A table of mean nearest-neighbour distance and surface energy for films with (001) faces

I calculated the mean nearest-neighbour distance and surface energy of 12 films with (001) faces with PET-OMAD-S. The program used was UPET 0.3.1. The results are collected in the table.

```
crystal      crystal structure    film  mean nearest-neighbour distance (Å)  surface energy (J/m²)
Mo(001)                    bcc   9.5 Å                                2.620                   3.54
WMo2(001)                 Cmcm   8.9 Å                                2.642                   3.15
Ta8Au(001)              I4/mmm   6.8 Å                                2.768                   2.79
CoWP(001)                 Pnma  10.0 Å                                2.241                   2.61
CoSi(001)                P2_13  11.1 Å                                2.276                   2.18
TiC(001)             rock salt   8.6 Å                                2.109                   1.99
WSiGe(001)                C2/m   6.1 Å                                2.596                   1.61
Ag(001)                    fcc   4.1 Å                                2.814                   1.17
ZnO(001)             rock salt   4.3 Å                                2.100                   0.69
BaSi(001)                 Cmcm  10.2 Å                                2.860                   0.54
LaNbO4(001)             I4_1/a   5.7 Å                                1.945                   0.34
CsCl(001)            rock salt   3.4 Å                                3.445                   0.10
```

The table spans values of the mean nearest-neighbour distance from 1.945 Å to 3.445 Å. The top value is found for CsCl(001). The bottom value is found for LaNbO4(001). In this table, the surface energy and the mean nearest-neighbour distance are not clearly related.